# Net spin moment per atom and density for a set of crystals of space group P4/mmm

Each row is one of 12 crystals of space group P4/mmm. The columns give the net spin moment per atom and density. These were calculated in VASP with PBE. Calculations like these cannot tell whether every crystal here can be made. Some are known only on paper.

| crystal | net moment per atom (μB) | density (g/cm³) |
|---|---|---|
| Mg2Mn6CN | 0.99 | 5.8 |
| NaEuGa6 | 0.86 | 6.1 |
| Ba2TiVO6 | 0.10 | 6.1 |
| CeGa6Pd | 0.08 | 7.2 |
| MnCd3O4 | 0.00 | 7.2 |
| Mn6Cd2CN | 1.82 | 7.4 |
| Cr6CoRuN2 | 0.13 | 7.7 |
| Fe7Ni | 2.23 | 8.1 |
| MnCu3 | 0.92 | 8.1 |
| PrLuSn6 | 0.30 | 8.1 |
| MnCdPb2O4 | 0.00 | 8.1 |
| MnNi9Pt2 | 0.83 | 11.3 |

The density and the net spin moment per atom show no clear relation in this table. Mean net spin moment per atom of the 3 crystals that contain oxygen: 0.03 μB. Mean net spin moment per atom of the others: 0.91 μB.